The table lists the effective electron mass and band gap of 6 crystals that contain indium, calculated with r2SCAN+rVV10 in VASP. Before these calculations, the structures had been relaxed with another method, r2SCAN.

| crystal | electron mass (mₑ) | band gap (eV) |
|---|---|---|
| In6SbAsP4 (C222) | 0.040 | 0.4 |
| GaInCdTe4 (P222) | 0.136 | 1.0 |
| AlInO3 (P6_3/mmc) | 0.289 | 3.0 |
| In2O3 (R-3c) | 0.183 | 1.7 |
| InPO4 (P3_121) | 0.481 | 3.8 |
| Al3InO6 (R3) | 0.386 | 4.4 |

In most cases, a crystal with a larger band gap also has a larger effective electron mass. Al3InO6 goes against this tendency. Its band gap is larger than that of InPO4 (4.4 eV against 3.8 eV), yet its effective electron mass, 0.386 mₑ, is smaller than the 0.481 mₑ of InPO4. Looking at the band gap column, the largest value belongs to Al3InO6 (4.4 eV) and the smallest to In6SbAsP4 (0.4 eV).